The following values of substitution energy and maximum gap near the Fermi level were obtained from LDA calculations in CP2K for 18 point defects in crystals that contain nitrogen.

| crystal | crystal structure | defect | substitution energy (eV) | max. gap near the Fermi level (eV) |
|---|---|---|---|---|
| Al2PN | P3m1 | Ga-doped, cell of 36 atoms | 1.3 | 0.2 |
| InN | wurtzite | Se-doped, cell of 48 atoms | 3.8 | 0.3 |
| GaInN2 | P3m1 | Pb-doped, cell of 36 atoms | 2.0 | 0.3 |
| V3Bi3N8 | Pm | Ge-doped, cell of 28 atoms | −1.7 | 0.4 |
| Sc2InN3 | P-3m1 | Pb-doped, +3% biaxial strain in the (0001) plane, cell of 24 atoms | 2.2 | 0.5 |
| ScInN2 | P-3m1 | Sn-doped, cell of 36 atoms | 0.4 | 0.6 |
| Si2GeSn3N8 | Pm | Sb-doped, cell of 28 atoms | 5.6 | 1.0 |
| Ca3BN3 | P4/mmm | Si-doped, cell of 28 atoms | 5.1 | 1.1 |
| ScAlInN3 | P3m1 | S-doped, cell of 24 atoms | 2.5 | 1.5 |
| Ge3N4 | Fd-3m | O-doped, cell of 28 atoms | −1.0 | 1.8 |
| AlGaB2N4 | P3m1 | O-doped, cell of 32 atoms | −0.4 | 2.0 |
| AlBN2 | – | Ge-doped, sheet, cell of 32 atoms | 3.4 | 2.0 |
| ScAl5N6 | R3 | Pb-doped, cell of 48 atoms | 6.7 | 2.2 |
| P3N5 | Imm2 | Ge-doped, cell of 32 atoms | 3.2 | 2.4 |
| Al5InN6 | Cm | B-doped, cell of 24 atoms | 2.9 | 2.7 |
| Si2GeN4 | P2_1/m | O-doped, cell of 28 atoms | 1.0 | 3.2 |
| Si3Ge3N8 | C2 | Ga-doped, cell of 28 atoms | 1.0 | 3.2 |
| GaAl3N4 | Pm | Sc-doped, cell of 32 atoms | 0.1 | 3.7 |

The largest maximum gap near the Fermi level in the table belongs to Sc-doped GaAl3N4, at 3.7 eV, and the smallest to Ga-doped Al2PN, at 0.2 eV. No clear connection between the maximum gap near the Fermi level and the substitution energy can be seen among these crystals. Among the crystals listed, 3 contain silicon. Their mean maximum gap near the Fermi level is 2.5 eV, compared with 1.4 eV for the rest. The defects are neutral, and their energies refer to atoms exchanged with the pure elements.